# Point defects in crystals that contain tin, calculated maximum atomic spin moment and maximum gap near the Fermi level

For 12 point defects in crystals that contain tin, maximum atomic spin moment and maximum gap near the Fermi level were calculated with PBEsol using GPAW 26.7.0 and are tabulated below.

| crystal | crystal structure | defect | max. spin moment of an atom (μB) | max. gap near the Fermi level (eV) |
|---|---|---|---|---|
| Sc2ZnSnO6 | R3 | V-doped, cell of 40 atoms | 0.904 | 2.47 |
| Si2GeSnO8 | Immm | Ta-doped, cell of 48 atoms | 0.567 | 2.33 |
| TiSnO4 | Pmn2_1 | Sn vacancy, cell of 23 atoms | 0.398 | 1.91 |
| Mg2GeSnO6 | R3 | Sn vacancy, cell of 39 atoms | 0.363 | 2.51 |
| SnF2 | P4_12_12 | In-doped, cell of 24 atoms | 0.290 | 1.52 |
| Ge3SnO8 | Cmmm | N-doped, cell of 24 atoms | 0.290 | 0.57 |
| SiGe2Sn3N8 | Pm | 6.25% C | 0.221 | 0.46 |
| Si2SnN4 | Cc | O-doped, cell of 28 atoms | 0.191 | 1.01 |
| MgCdSn2O6 | R3 | Cd-on-Sn antisite (site 2 of 2), cell of 40 atoms | 0.183 | 1.36 |
| Zn2GeSnO6 | R3 | Zn-on-Ge antisite, cell of 40 atoms | 0.106 | 1.44 |
| Si2SnO6 | C2 | In-doped, cell of 36 atoms | 0.090 | 3.22 |
| Mg2SiSnN4 | I-4 | Al-doped, cell of 32 atoms | 0.029 | 2.26 |

The maximum gap near the Fermi level does not follow the maximum atomic spin moment in any clear way here. The 3 crystals that contain nitrogen have a mean maximum atomic spin moment of 0.147 μB, the others one of 0.355 μB. At 0.904 μB, the maximum atomic spin moment of V-doped Sc2ZnSnO6 is the largest maximum atomic spin moment in the table. At 0.029 μB, that of Al-doped Mg2SiSnN4 is the smallest maximum atomic spin moment.